Table of shear modulus and elastic constant C44 for crystals that contain gallium

Below are 12 crystals that contain gallium. The shear modulus and elastic constant C44 in the table come from PET-OMat-S calculations run in UPET.

```
crystal         structure  shear modulus (GPa)  C44 (GPa)
Ga2BiAs              P3m1                18.38       12.3
Ga2Pt        antifluorite                19.68       22.5
AlGaCu               R-3m                28.19       21.4
Ga4NiIr3            Im-3m                30.74       69.5
Al2GaIn2As5           R3m                31.55       28.1
YGaN2               P-4m2                34.63       24.6
Al3Ga3SbP5           P3m1                40.07       35.2
GaW4S8              F-43m                40.24       43.2
GaAlP2              P-4m2                48.44       61.5
Ga3B2P5               R3m                63.57       56.6
Al3GaNi4           P4/mmm                65.89      111.5
ScAl2GaN4            R-3m               147.15      128.5
```

There is a tendency for the shear modulus to be higher where the elastic constant C44 is higher. An exception to this is Ga4NiIr3 compared with Al3Ga3SbP5. Its elastic constant C44 is higher (69.5 GPa against 35.2 GPa), and still its shear modulus (30.74 GPa) is lower than that of Al3Ga3SbP5 (40.07 GPa). The shear modulus ranges from 18.38 GPa for Ga2BiAs up to 147.15 GPa for ScAl2GaN4. These results do not establish that all the crystals can be made, and some of them have only been described on paper.